Crystals of space group P31m: volume per atom and band gap

Below are 10 crystals of space group P31m with their volume per atom and band gap, all calculated with PBE using the unnamed plane-wave code.

| crystal | volume per atom (Å³) | band gap (eV) |
|---|---|---|
| B5C2 | 8.48 | 0.0 |
| SbP3 | 43.80 | 2.3 |
| Mg5ZnS6 | 22.61 | 3.1 |
| Al5GaP6 | 20.89 | 1.7 |
| GeSn2N2 | 20.78 | 0.0 |
| AlB2P3 | 14.62 | 1.0 |
| Zn4O | 19.50 | 0.0 |
| Zn5BeSe6 | 22.41 | 1.6 |
| Al5GaAs6 | 23.53 | 1.4 |
| Mg2ZnS3 | 22.13 | 2.8 |

- As a tendency, the band gap is larger where the volume per atom is larger.
- Al5GaAs6 breaks this tendency: its volume per atom is larger than that of Mg2ZnS3 (23.53 Å³ against 22.13 Å³), yet its band gap is smaller (1.4 eV against 2.8 eV).
- Another exception follows from SbP3 and Mg5ZnS6. Although SbP3 has a larger volume per atom (43.80 Å³, against 22.61 Å³ for Mg5ZnS6), its band gap is smaller: 2.3 eV against 3.1 eV.